Table of maximum atomic spin moment and gap between filled and empty levels: nickel-doped crystals

Each of the 14 nickel-doped crystals below was calculated with HSE06 in VASP 6.6.1, and the table gives the resulting maximum atomic spin moment and gap between filled and empty levels. Before these calculations, the structures had been relaxed with r2SCAN.

```
crystal     crystal structure                      defect  max. spin moment of an atom (μB)  gap between filled and empty levels (eV)
GaSb              zinc blende  Ni-doped, cell of 32 atoms                             0.878                                       0.0
GaInO3               P6_3/mmc  Ni-doped, cell of 40 atoms                             0.913                                       1.7
InCuSe2                 I-42d  Ni-doped, cell of 32 atoms                             0.929                                       0.5
Cu2ZnSnSe4                I-4  Ni-doped, cell of 32 atoms                             0.946                                       0.6
Al2O3                    R-3c  Ni-doped, cell of 70 atoms                             0.964                                       1.6
SiS2                    I-42d  Ni-doped, cell of 24 atoms                             1.127                                       1.0
PbS                 rock salt  Ni-doped, cell of 32 atoms                             1.529                                       1.0
MgO                 rock salt  Ni-doped, cell of 54 atoms                             1.699                                       5.6
MgZnO2                   P3m1  Ni-doped, cell of 36 atoms                             1.716                                       2.2
ZnGa2O4                spinel  Ni-doped, cell of 28 atoms                             1.749                                       3.2
CaF2                 fluorite  Ni-doped, cell of 24 atoms                             1.858                                       4.2
AlN               zinc blende  Ni-doped, cell of 54 atoms                             1.869                                       2.6
GaN                  wurtzite  Ni-doped, cell of 36 atoms                             1.887                                       2.2
Ga4CdO7                  C2/c  Ni-doped, cell of 24 atoms                             2.064                                       3.1
```

The maximum atomic spin moment and the gap between filled and empty levels tend to go together. A larger maximum atomic spin moment usually comes with a larger gap between filled and empty levels. This does not hold for Ni-doped GaN against Ni-doped MgO. With 1.887 μB its maximum atomic spin moment is larger than the 1.699 μB of Ni-doped MgO, but its gap between filled and empty levels is smaller: 2.2 eV compared with 5.6 eV.

A further case is Ni-doped SiS2 compared with Ni-doped GaInO3. Although Ni-doped SiS2 has the larger maximum atomic spin moment of the two, at 1.127 μB against 0.913 μB, it shows the smaller gap between filled and empty levels, 1.0 eV against 1.7 eV. With a maximum atomic spin moment of 1.699 μB for Ni-doped MgO and 1.716 μB for Ni-doped MgZnO2, the two are close in maximum atomic spin moment. Their gaps between filled and empty levels, 5.6 eV and 2.2 eV, are not.